All 10 point defects in crystals that contain sulfur in the table were run through the unnamed code with PBEsol to obtain their distance to the site's neighbours and change in volume per atom.

| crystal | crystal structure | defect | mean distance to neighbours (Å) | change in volume (%) |
|---|---|---|---|---|
| TaInSe2S2 | P2_1/c | 25% As | 2.5695 | 1.999 |
| Li3NbS4 | P-43m | 4.17% Ga | 2.5102 | 1.582 |
| Mg2SeS | C2/m | Br-doped, −2.4% biaxial strain in the (11-20) plane, cell of 36 atoms | 2.7887 | 1.522 |
| Zn2SeS | P3m1 | Al-doped, cell of 32 atoms | 2.3546 | 1.155 |
| CuAgHgSnS4 | I-4 | Zn-doped, cell of 64 atoms | 2.3325 | 0.670 |
| In2Ag2Se3S | C2 | Zn-doped, cell of 32 atoms | 2.4173 | -1.899 |
| Pb3Se2S | Immm | Ga-doped, cell of 30 atoms | 2.9510 | -2.035 |
| Cd2SO | Cmmm | N-doped, +0.5% biaxial strain in the (110) plane, cell of 32 atoms | 2.3343 | -2.044 |
| PbS | rock salt | C-doped, cell of 32 atoms | 2.6521 | -3.044 |
| Cs4Au6S5 | P31m | 25% Ba | 3.8986 | -5.308 |

No clear relation between change in volume per atom and distance to the site's neighbours shows up in this table.